### Computed outward shift of the neighbours and defect formation energy across point defects in crystals that contain indium

For 7 point defects in crystals that contain indium, outward shift of the neighbours and defect formation energy were calculated with UPET 0.3.1 at the PET-OMat-S level, and the results are collected below.

| crystal | crystal structure | defect | mean outward shift of neighbours (Å) | defect formation energy (eV) |
|---|---|---|---|---|
| InAs | zinc blende | As-on-In antisite, cell of 32 atoms | -0.04 | 1.9 |
| AlIn2N3 | P3m1 | In vacancy (site 1 of 2), cell of 23 atoms | 0.21 | 6.0 |
| Al3Ga2InN6 | P3m1 | Ga vacancy (site 1 of 2), cell of 47 atoms | 0.18 | 6.6 |
| Al2Ga2InN5 | R3m | N vacancy (next to 3 Ga and 1 In), cell of 29 atoms | -0.05 | 2.4 |
| Al5InN6 | R3 | Al vacancy (site 2 of 3), cell of 23 atoms | 0.24 | 9.3 |
| AlGaIn2S6 | R3 | Al-on-In antisite (site 2 of 2), cell of 30 atoms | -0.14 | -1.2 |
| Ga2In3As2P3 | R3m | In vacancy (next to 4 P), cell of 29 atoms | -0.19 | 3.7 |

Ranked by outward shift of the neighbours, the Al vacancy in Al5InN6 stands at the top with 0.24 Å and the In vacancy in Ga2In3As2P3 at the bottom with -0.19 Å. As a rule, a higher defect formation energy goes along with a larger outward shift of the neighbours in this table. The trend does not hold for the In vacancy in Ga2In3As2P3 and the As-on-In antisite in InAs. Although the In vacancy in Ga2In3As2P3 has the higher defect formation energy (3.7 eV against 1.9 eV), its outward shift of the neighbours is smaller: -0.19 Å against -0.04 Å. For the rest of the table the mean outward shift of the neighbours is -0.12 Å, whereas the 4 crystals that contain nitrogen average 0.14 Å. All defects considered here are neutral. Their energies refer to atoms exchanged with the pure elements.